Point defects in crystals that contain silicon: gap between filled and empty levels and maximum atomic spin moment

The table lists 11 point defects in crystals that contain silicon. For each, it gives the gap between filled and empty levels and maximum atomic spin moment. All values were calculated with mBJ in VASP. The crystal structures were relaxed beforehand with PBEsol.

| crystal | crystal structure | defect | gap between filled and empty levels (eV) | max. spin moment of an atom (μB) |
|---|---|---|---|---|
| Si3GeO8 | Cmmm | N-doped, cell of 24 atoms | 3.679 | 0.7 |
| CaMgSi2O6 | C2/c | Cu-doped, cell of 40 atoms | 2.586 | 0.8 |
| Si3N4 | P6_3/m | C-doped, cell of 28 atoms | 2.294 | 0.4 |
| MgZnSi2O6 | R3 | 25% V | 2.238 | 0.9 |
| Si3Ge3N8 | C2 | Ge vacancy (site 2 of 2), cell of 27 atoms | 1.605 | 0.6 |
| SiO2 | I4_1/amd | Ag-doped, cell of 30 atoms | 1.351 | 0.4 |
| Mg2SiO4 | spinel | Sb-doped, cell of 28 atoms | 0.203 | 0.2 |
| Mg2SiGeO6 | R3 | Mg-on-Ge antisite, cell of 40 atoms | 0.101 | 0.3 |
| Si3Ge2 | C2/m | Ge vacancy (next to 1 Ge and 3 Si), cell of 29 atoms | 0.000 | 0.0 |
| Mg2HfSiAs4 | I-4 | Al-doped, cell of 32 atoms | 0.000 | 0.1 |
| SiGeO4 | Cmmm | Si vacancy, cell of 23 atoms | 0.000 | 0.6 |

A larger maximum atomic spin moment mostly goes with a larger gap between filled and empty levels. The link is not strict. An exception is the Si vacancy in SiGeO4 compared with Sb-doped Mg2SiO4. Its maximum atomic spin moment is larger: 0.6 μB versus 0.2 μB. Its gap between filled and empty levels is smaller: 0.000 eV versus 0.203 eV. A further exception follows. For MgZnSi2O6 with 25% V, the maximum atomic spin moment is 0.9 μB. For N-doped Si3GeO8, it is 0.7 μB. So MgZnSi2O6 with 25% V has the larger maximum atomic spin moment. But the gap between filled and empty levels of MgZnSi2O6 with 25% V is smaller, at 2.238 eV against 3.679 eV for N-doped Si3GeO8.